Worked example: mean nearest-neighbour distance and surface energy of films that contain tungsten

A table of 9 films that contain tungsten is given below, with the mean nearest-neighbour distance and surface energy of each. These quantities were computed with PET-MAD-S 1.6, and UPET was used for the calculations.

| crystal | crystal structure | film | mean nearest-neighbour distance (Å) | surface energy (J/m²) |
|---|---|---|---|---|
| WMo4(110) | I4/m | 14.8 Å | 2.666 | 3.250 |
| TaWMo(100) | Fmm2 | 7.9 Å | 2.643 | 3.584 |
| W3Si4Ge2(010) | C2/m | 9.2 Å | 2.551 | 1.960 |
| Nb2WMo2(110) | C2/m | 4.2 Å | 2.485 | 2.876 |
| NbWO4(010) | Cmmm | 3.5 Å | 1.958 | 1.580 |
| TaW(010) | Cmmm | 13.9 Å | 2.749 | 2.905 |
| Ti2TaWN2(110) | P4mm | 4.3 Å | 2.067 | 1.746 |
| ZrWN2O2(010) | Pc | 5.1 Å | 1.909 | 0.453 |
| WMoC(100) | Pca2_1 | 9.0 Å | 2.069 | 3.299 |

A larger mean nearest-neighbour distance mostly goes with a higher surface energy in this table, but not in every case. Not all crystals follow the trend, as W3Si4Ge2(010) and WMoC(100) show. The mean nearest-neighbour distance is larger for W3Si4Ge2(010) (2.551 Å versus 2.069 Å), but the surface energy of W3Si4Ge2(010), 1.960 J/m², is lower than that of WMoC(100), 3.299 J/m².